The table lists the density of states near the Fermi level and work function of 9 films that contain tungsten, all calculated with RPBE in SIESTA. The crystal structures had been relaxed beforehand with a different method, PBEsol.

```
crystal        crystal structure                     film  DOS within 0.2 eV of the Fermi level (states/eV per atom)  work function (eV)
W3Mo2(010)                  Fmmm                    4.4 Å                                                      1.039               4.134
CoW2B2(100)                 Immm                    7.9 Å                                                      0.628               4.319
W3Si4Ge2(001)                  –  12 Å, Ge at the surface                                                      0.604               4.230
WGe2(110)                 I4/mmm                    7.0 Å                                                      0.594               4.074
RuWO4(100)                  Cmmm                   13.5 Å                                                      0.575               5.459
WSi2(001)                      –  12 Å, Si at the surface                                                      0.494               4.337
WSnO4(100)                  Cmmm                   10.2 Å                                                      0.391               4.858
WMoSi4(100)                 C2/m                   11.7 Å                                                      0.384               4.346
W2MoSi6(100)                C2/m                   15.6 Å                                                      0.312               4.349
```

Of the crystals in the table, RuWO4(100) has the largest work function, at 5.459 eV, while WGe2(110) has the smallest, at 4.074 eV. On the whole, the work function is smaller where the density of states near the Fermi level is higher, although the rule is not strict. One exception is RuWO4(100), which has a higher density of states near the Fermi level than WMoSi4(100) (0.575 states/eV per atom against 0.384 states/eV per atom) but a larger work function (5.459 eV against 4.346 eV). Another counterexample follows from comparing CoW2B2(100) with WGe2(110). Although the density of states near the Fermi level of CoW2B2(100) is higher (0.628 states/eV per atom against 0.594 states/eV per atom), the work function of CoW2B2(100) is larger, with 4.319 eV compared with 4.074 eV for WGe2(110).